Computed mean nearest-neighbour distance, formation energy and minimum direct gap of crystals of space group Fm-3m

This memo covers 10 crystals of space group Fm-3m. For each, mean nearest-neighbour distance, formation energy and minimum direct gap were calculated with PBE, using VASP 6.6.1.

| crystal | mean nearest-neighbour distance (Å) | formation energy (eV/atom) | minimum direct gap (eV) |
|---|---|---|---|
| Ba2ScNbO6 | 2.207 | −3.126 | 2.73 |
| CsRbCd2F6 | 2.454 | −2.445 | 3.19 |
| Cs2NiF6 | 2.133 | −2.234 | 1.78 |
| Rb2YAuCl6 | 2.877 | −1.708 | 2.49 |
| Cs2CaZnBr6 | 2.942 | −1.669 | 2.49 |
| TaPb2AsO6 | 2.195 | −1.619 | 1.14 |
| Li6HgCl8 | 2.627 | −1.569 | 2.49 |
| Rb2HfI6 | 3.152 | −1.340 | 2.16 |
| Cs2TlBiBr6 | 3.186 | −1.322 | 1.75 |
| Cs2InAgBr6 | 2.996 | −1.245 | 0.21 |

Crystals with a larger mean nearest-neighbour distance mostly have a higher formation energy as well. Ba2ScNbO6 and Cs2NiF6 do not fit. With 2.207 Å against 2.133 Å, Ba2ScNbO6 has the larger mean nearest-neighbour distance. Its formation energy, −3.126 eV/atom, is nonetheless lower than that of Cs2NiF6, −2.234 eV/atom.